Calculated work function and density of states near the Fermi level for films that contain titanium

This table covers 11 films that contain titanium. It shows work function and density of states near the Fermi level. Each value is an optB88-vdW result from CP2K. The geometry was not relaxed here. That step used PBEsol beforehand.

| crystal | crystal structure | film | work function (eV) | DOS within 0.2 eV of the Fermi level (states/eV per atom) |
|---|---|---|---|---|
| TiMoN(100) | Imma | 4.1 Å | 3.63 | 0.96 |
| Ti3CN2(010) | Immm | 8.5 Å | 3.48 | 0.32 |
| HfTiNb2C4(010) | C2/m | 4.7 Å | 4.07 | 0.59 |
| TiIrSi2(010) | Pmc2_1 | 9.3 Å | 4.98 | 0.69 |
| Ti5NbN6(100) | C2/m | 9.0 Å | 3.53 | 0.45 |
| ZrHfTi2N2(100) | Cmmm | 10.4 Å | 3.67 | 0.66 |
| TiVSi4(010) | Amm2 | 5.2 Å | 4.84 | 0.75 |
| HfTi2CN2(010) | Imm2 | 8.7 Å | 3.28 | 0.31 |
| TiPdSi2(010) | Pmc2_1 | 14.3 Å | 4.77 | 0.57 |
| Ti2CN(100) | Pmmn | 6.0 Å | 3.94 | 0.56 |
| TiGe2(010) | Fddd | 4.3 Å | 4.82 | 0.71 |

The highest density of states near the Fermi level belongs to TiMoN(100) (0.96 states/eV per atom). The lowest density of states near the Fermi level belongs to HfTi2CN2(010) (0.31 states/eV per atom). Work function and density of states near the Fermi level tend to move together. Where the work function is larger, the density of states near the Fermi level is mostly higher. One exception is TiPdSi2(010) compared with TiMoN(100). The work function of TiPdSi2(010) is larger (4.77 eV against 3.63 eV). Its density of states near the Fermi level, 0.57 states/eV per atom, is still lower than the 0.96 states/eV per atom of TiMoN(100). By work function, TiMoN(100) and ZrHfTi2N2(100) are almost equal (3.63 eV and 3.67 eV). By density of states near the Fermi level, they are not: 0.96 states/eV per atom against 0.66 states/eV per atom. Group the crystals by whether they contain carbon. There are 4 that do, with a mean density of states near the Fermi level of 0.45 states/eV per atom. The others have a mean of 0.68 states/eV per atom.